The table below lists shear modulus, density, elastic constant C12 and elastic constant C33 for 10 crystals of space group P-4m2. All values were calculated with SevenNet-0 in SevenNet 0.13.0.

| crystal | shear modulus (GPa) | density (g/cm³) | C12 (GPa) | C33 (GPa) |
|---|---|---|---|---|
| TaSiC2 | 50 | 7.9 | 63.29 | 209.6 |
| Zr2HfMoO8 | 49 | 7.2 | 216.90 | 239.7 |
| HfNbO4 | 42 | 8.3 | 193.69 | 210.8 |
| Al2Ga4As3P3 | 32 | 4.1 | 39.82 | 111.7 |
| FeNi3Pd3Pt | 30 | 11.5 | 206.99 | 222.4 |
| MgZnCd2O4 | 29 | 5.4 | 62.84 | 129.6 |
| La2MnCoSi2 | 21 | 6.1 | 45.63 | 71.8 |
| Ga2SbP | 20 | 4.9 | 33.87 | 82.4 |
| In2SbP | 13 | 5.1 | 29.51 | 58.9 |
| Mg2CuAgAs2 | 12 | 5.6 | 69.76 | 108.0 |

Crystals with a higher elastic constant C12 mostly have a higher density as well. It is a tendency, not a strict rule. Against this, Zr2HfMoO8 has a higher elastic constant C12 than HfNbO4 (216.90 GPa against 193.69 GPa). Its density, 7.2 g/cm³, is lower than that of HfNbO4, 8.3 g/cm³. For the 3 crystals that contain phosphorus, I get a mean density of 4.7 g/cm³. The remaining ones give 7.4 g/cm³.